Young's modulus, Debye temperature and elastic constant C44 for a set of crystals that contain selenium

Calculations with PBEsol in Quantum ESPRESSO 7.5 give the Young's modulus, Debye temperature and elastic constant C44 of the 11 crystals that contain selenium listed here.

```
crystal,Young's modulus (GPa),elastic Debye temperature (K),C44 (GPa)
Zn2SeS (P-4m2),82,308,43
Zn3Te2Se (I-4m2),66,237,34
Zn3CdSe4 (P-4m2),64,244,33
Ca3Te2Se (P-6m2),63,259,25
NbCu3Te3Se (R3m),60,223,24
Zn3CdSeS3 (R3m),72,289,24
MgZn5Se6 (P3m1),65,262,20
Zn2CdSe3 (P3m1),60,234,19
ZnHgSe2 (P3m1),51,187,17
Cd2SeS (P3m1),43,195,14
PdSe (P4_2/mmc),31,150,7
```

Among these crystals, the Young's modulus is highest for Zn2SeS and lowest for PdSe, at 82 GPa and 31 GPa respectively. Crystals with a higher Young's modulus tend to have a higher Debye temperature as well. The trend does not hold everywhere. Compared with Ca3Te2Se, Zn3Te2Se has a higher Young's modulus (66 GPa against 63 GPa), but its Debye temperature is lower (237 K against 259 K). A mean Young's modulus of 66 GPa is found for the 7 crystals that contain zinc, against 49 GPa for all other entries.